For 12 crystals that contain cadmium I have put together the maximum atomic spin moments below. None of these numbers are measured. They come from LDA calculations run in SIESTA 5.4.2. The structures were not relaxed with the same method. That step had been done with PBEsol beforehand. I should add that the mean atomic mass was not calculated in the runs. You get it from the formula alone.

| crystal | mean atomic mass (u) | max. spin moment of an atom (μB) |
|---|---|---|
| Ba2CdNiC6 (Fm-3m) | 52 | 0.00 |
| CdCu2SnO4 (P-3m1) | 53 | 0.00 |
| ZnCdNi4O8 (F-43m) | 39 | 0.66 |
| CdNiO2 (R-3m) | 51 | 1.43 |
| CdMoF6 (R-3) | 40 | 1.59 |
| Mn3Cd2Fe3 (P-6m2) | 70 | 1.92 |
| Ba2MnCdO4 (P4/mmm) | 63 | 2.44 |
| Cd3CoO4 (Pm) | 58 | 2.49 |
| MnCdTeSe (Cm) | 93 | 4.17 |
| MnCdS2 (Cm) | 58 | 4.26 |
| MgMn3Cd2Te6 (P4/mmm) | 98 | 4.46 |
| MnZnCdTe3 (Imm2) | 103 | 4.55 |

If you separate out the 3 crystals that contain tellurium, their mean maximum atomic spin moment is 4.39 μB, compared with 1.64 μB for the rest. On the whole, the maximum atomic spin moment goes up with the mean atomic mass: where the mean atomic mass is higher, the maximum atomic spin moment is mostly larger too. Compare CdCu2SnO4 with CdMoF6: the mean atomic mass is 53 u for CdCu2SnO4 and 40 u for CdMoF6, so CdCu2SnO4 has the higher mean atomic mass. Even so, its maximum atomic spin moment of 0.00 μB is smaller than the 1.59 μB of CdMoF6. Another pair that does not fit is Mn3Cd2Fe3 and MnCdS2. Although Mn3Cd2Fe3 has the higher mean atomic mass, at 70 u versus 58 u, its maximum atomic spin moment is smaller: 1.92 μB against 4.26 μB for MnCdS2.